**Data on mean nearest-neighbour distance, electron affinity and band gap for films with (110) faces**

Listed below are 11 films with (110) faces with their mean nearest-neighbour distance, electron affinity and band gap, all calculated with PBEsol+D3 in SIESTA.

```
crystal,crystal structure,film,mean nearest-neighbour distance (Å),electron affinity (eV),band gap (eV)
RbCl(110),CsCl type,16.5 Å,3.334,0.40,4.715
ZnF2(110),rutile,6.8 Å,1.968,4.63,3.731
RbI(110),CsCl type,15.4 Å,3.752,1.45,3.301
ZnS(110),zinc blende,3.9 Å,2.262,3.00,3.195
Sn2IF3(110),Cmcm,8.1 Å,2.368,2.70,2.819
CdTe(110),zinc blende,4.6 Å,2.758,3.17,2.194
GaCuSe2(110),I-42d,4.0 Å,2.370,3.53,1.971
ZnO(110),zinc blende,4.8 Å,1.899,3.87,1.754
In2Ge2O7(110),C2/m,10.6 Å,1.850,5.88,1.452
AlAs(110),zinc blende,16.2 Å,2.453,4.33,0.935
Zn2CdO3(110),Cmc2_1,10.1 Å,1.969,4.87,0.917
```

Values of electron affinity range from 0.40 eV for RbCl(110) up to 5.88 eV for In2Ge2O7(110). Across the table, mean nearest-neighbour distance mostly falls as electron affinity increases, so a larger electron affinity tends to mean a smaller mean nearest-neighbour distance.

Consider AlAs(110) and ZnS(110). Although the electron affinity of AlAs(110) is larger (4.33 eV against 3.00 eV), its mean nearest-neighbour distance is larger: 2.453 Å against 2.262 Å. Mean electron affinity: 4.87 eV for the 3 crystals that contain oxygen, 2.90 eV for the others.